## Crystals that contain tantalum: formation energy and mean nearest-neighbour distance

Listed here are 19 crystals that contain tantalum together with their formation energy and mean nearest-neighbour distance, each calculated with SevenNet-0 in SevenNet.

| crystal | formation energy (eV/atom) | mean nearest-neighbour distance (Å) |
|---|---|---|
| TaNbCo3Ru3 (P-4m2) | −0.13 | 2.65 |
| K2TaSbO6 (Fm-3m) | −2.14 | 2.17 |
| Ta5NbC6 (C2/m) | −0.62 | 2.23 |
| ZrTa2C3 (P-3m1) | −0.75 | 2.26 |
| La3Y3Ta2O14 (Pm) | −3.44 | 2.12 |
| TiTaNbCo9 (P4mm) | −0.24 | 2.55 |
| HfTa5N6 (C2/m) | −1.17 | 2.18 |
| TiTaCo6 (P4/mmm) | −0.27 | 2.54 |
| LaLuTa2O8 (P-1) | −3.29 | 1.98 |
| TiTaPN (I-4m2) | −1.00 | 2.17 |
| TaIr3 (P6_3/mmc) | −0.66 | 2.73 |
| ScTaPb2O6 (P4/mmm) | −2.36 | 2.16 |
| TaCo6Mo (P4/mmm) | −0.13 | 2.55 |
| TaSbS5 (Cmcm) | −0.18 | 2.36 |
| TaInSe2 (P-6m2) | −0.66 | 2.71 |
| Ta2W (Fmmm) | −0.11 | 2.81 |
| TaCrCN (Pmm2) | −0.30 | 2.13 |
| Ti2TaPd3Ge3 (Amm2) | −0.63 | 2.58 |
| Ti2TaCo8W (R3m) | −0.26 | 2.47 |

The highest formation energy in the table belongs to Ta2W, at −0.11 eV/atom. The lowest belongs to La3Y3Ta2O14, at −3.44 eV/atom. There is a general tendency for the mean nearest-neighbour distance to be larger in crystals whose formation energy is higher. TaSbS5 and TaIr3 run against this tendency. TaSbS5 has the higher formation energy of the two (−0.18 eV/atom against −0.66 eV/atom), yet its mean nearest-neighbour distance is smaller (2.36 Å against 2.73 Å). The comparison of Ti2TaCo8W with TaInSe2 gives one more exception. Ti2TaCo8W has the higher formation energy (−0.26 eV/atom, against −0.66 eV/atom for TaInSe2), while its mean nearest-neighbour distance of 2.47 Å is nonetheless smaller than the 2.71 Å found for TaInSe2. Averaged over the 4 crystals that contain oxygen, the formation energy is −2.81 eV/atom. For the others the average is −0.47 eV/atom.